In this example, GPAW 26.7.0 and PBE were used to calculate the defect formation energy and maximum shift of a host atom for 8 copper interstitials in crystals that contain carbon, and the results are collected in the table below.

| crystal | crystal structure | defect | defect formation energy (eV) | max. shift of a host atom (Å) |
|---|---|---|---|---|
| SiC | P6_3mc | Cu interstitial, cell of 49 atoms | 6.0 | 0.12 |
| SnC | P6_3mc | Cu interstitial, cell of 33 atoms | 3.6 | 0.10 |
| GeSn3C2 | P3m1 | Cu interstitial, cell of 25 atoms | 1.1 | 0.76 |
| Si6GeC5 | Cm | Cu interstitial, cell of 25 atoms | 3.6 | 0.72 |
| GeSiC2 | R3m | Cu interstitial, cell of 29 atoms | 4.4 | 0.13 |
| Si3Ge3SnC | R3m | Cu interstitial, cell of 33 atoms | 0.3 | 2.10 |
| Si4SnC5 | P3m1 | Cu interstitial, cell of 31 atoms | 4.9 | 0.14 |
| Si6SnC | P-42m | Cu interstitial, cell of 33 atoms | 0.2 | 2.13 |

The highest defect formation energy belongs to the Cu interstitial in SiC, at 6.0 eV. At the other end sits the Cu interstitial in Si6SnC, whose defect formation energy of 0.2 eV is the lowest in the table. As a general pattern, the defect formation energy tends to be lower where the maximum shift of a host atom is larger. Some crystals may not follow it.

Not every pair follows it. Compare the Cu interstitial in Si4SnC5 and the Cu interstitial in SnC: the maximum shift of a host atom of the Cu interstitial in Si4SnC5 is 0.14 Å, that of the Cu interstitial in SnC is 0.10 Å, but for the defect formation energy we find 4.9 eV for the Cu interstitial in Si4SnC5 and 3.6 eV for the Cu interstitial in SnC, so the defect formation energy of the Cu interstitial in Si4SnC5 is higher. On average, the defect formation energy is 2.0 eV for the 5 crystals that contain tin and 4.7 eV for the remaining ones.